## Distance to the site's neighbours and change in volume per atom of point defects in crystals that contain sulfur

Data: distance to the site's neighbours and change in volume per atom of 8 point defects in crystals that contain sulfur, each value calculated in UPET with PET-OMat-S.

| crystal | crystal structure | defect | mean distance to neighbours (Å) | change in volume (%) |
|---|---|---|---|---|
| BeCd3Se2S2 | Cmm2 | Ga-doped, cell of 32 atoms | 2.410 | 2.3 |
| Al2HgS4 | P-42m | 25% Cl | 2.741 | 19.3 |
| GePbTeS | R3m | 25% As | 2.591 | -3.2 |
| CdHgS2 | R3m | Ga-doped, cell of 28 atoms | 2.341 | -1.5 |
| CdCu2GeS4 | Pmn2_1 | 12.5% Br | 2.756 | 5.8 |
| Hg2SeS | P3m1 | P-doped, cell of 36 atoms | 2.477 | -0.8 |
| CdHgSeS | R3m | 25% Cu | 2.403 | -4.9 |
| ZnS | zinc blende | 12.5% Br | 2.674 | 5.6 |

Highest value of change in volume per atom: Al2HgS4 with 25% Cl, 19.3 %. Lowest value: CdHgSeS with 25% Cu, -4.9 %. The distance to the site's neighbours and the change in volume per atom tend to rise together. GePbTeS with 25% As and Ga-doped BeCd3Se2S2 run against this tendency. GePbTeS with 25% As has the larger distance to the site's neighbours, 2.591 Å against 2.410 Å, but its change in volume per atom, -3.2 %, is smaller than the 2.3 % of Ga-doped BeCd3Se2S2. Compare Al2HgS4 with 25% Cl and CdCu2GeS4 with 12.5% Br: distance to the site's neighbours 2.741 Å and 2.756 Å, change in volume per atom 19.3 % and 5.8 %. The first pair is close, the second is not.